### Calculated density of states near the Fermi level, maximum shift of a host atom and outward shift of the neighbours for point defects in crystals that contain carbon

The table below lists the density of states near the Fermi level, maximum shift of a host atom and outward shift of the neighbours of 9 point defects in crystals that contain carbon. I calculated all values with PBEsol in GPAW 26.7.0.

| crystal | crystal structure | defect | DOS within 0.4 eV of the Fermi level (states/eV per atom) | max. shift of a host atom (Å) | mean outward shift of neighbours (Å) |
|---|---|---|---|---|---|
| Si7C | P-43m | Si-on-C antisite, cell of 32 atoms | 0.07 | 0.365 | 0.365 |
| WMoC2 | Pmm2 | Mo vacancy, cell of 31 atoms | 0.30 | 0.106 | 0.101 |
| Ge3C | P6_3mc | Ge-on-C antisite, cell of 32 atoms | 0.17 | 0.429 | 0.270 |
| TiTa2C3 | Immm | Ti-on-Ta antisite, cell of 30 atoms | 0.30 | 0.016 | -0.015 |
| YCI | – | Y-on-I antisite, sheet, cell of 24 atoms | 0.39 | 0.252 | 0.049 |
| ZrTa2C3 | P2/m | Ta vacancy (site 1 of 3), cell of 23 atoms | 0.24 | 0.141 | 0.090 |
| Ta3NbC4 | I4/mmm | Nb vacancy, cell of 31 atoms | 0.31 | 0.079 | 0.018 |
| WSiC2 | P6_3mc | Si-on-C antisite (4-fold site), cell of 32 atoms | 0.39 | 0.741 | 0.356 |
| MoSiC2 | P6_3mc | Mo vacancy, cell of 31 atoms | 0.37 | 0.165 | 0.135 |

I see a general tendency for the maximum shift of a host atom to be larger when the outward shift of the neighbours is larger. It is a tendency, not a law. The Mo vacancy in WMoC2 and the Y-on-I antisite in YCI break the pattern. With 0.101 Å, the Mo vacancy in WMoC2 has the larger outward shift of the neighbours (against 0.049 Å for the Y-on-I antisite in YCI), while its maximum shift of a host atom of 0.106 Å is smaller than the 0.252 Å of the Y-on-I antisite in YCI. The 3 crystals that contain silicon average 0.285 Å in outward shift of the neighbours. The remaining ones average 0.086 Å. The largest outward shift of the neighbours in the table belongs to the Si-on-C antisite in Si7C, at 0.365 Å, and the smallest to the Ti-on-Ta antisite in TiTa2C3, at -0.015 Å.